The in-plane Young's modulus and ionisation energy of single layers

The table below lists the calculated in-plane Young's modulus and ionisation energy of 8 single layers, obtained with r2SCAN+D3(BJ)-ATM in the unnamed plane-wave code.

| crystal | in-plane Young's modulus (N/m) | ionisation energy (eV) |
|---|---|---|
| SnS2 | 76.02 | 7.11 |
| SnSe2 | 65.71 | 6.33 |
| BN | 291.25 | 6.04 |
| AlHO2 | 189.36 | 5.95 |
| AlHSO | 158.34 | 5.90 |
| AlHS2 | 86.66 | 5.63 |
| AlN | 121.72 | 5.55 |
| HfTeS | 66.77 | 4.82 |

The highest ionisation energy in the table belongs to SnS2 (7.11 eV), and the lowest to HfTeS (4.82 eV). For these crystals, the ionisation energy and the in-plane Young's modulus appear to vary independently of each other. Compare BN (ionisation energy 6.04 eV, in-plane Young's modulus 291.25 N/m) with AlHO2 (ionisation energy 5.95 eV, in-plane Young's modulus 189.36 N/m): nearly equal in ionisation energy, yet clearly apart in in-plane Young's modulus.